This table gives the band gaps of 6 crystals of space group P31m. The values come from PBE+D3(BJ) calculations run in CP2K. A prior relaxation with PBEsol provided the structures for these calculations. The column with the mean atomic mass comes from the formula alone.

```
crystal         band gap (eV)  mean atomic mass (u)
Na6Te5O                 0.000                    66
Al3GaIn5Sb3As6          0.000                    86
Al2Ga3InAs6             0.457                    69
Zn2Cd2TeSe2S            0.881                    84
AlGa3In2N6              1.298                    46
Cs4Au6S5                2.278                   125
```

No clear link between the mean atomic mass and the band gap appears in these data.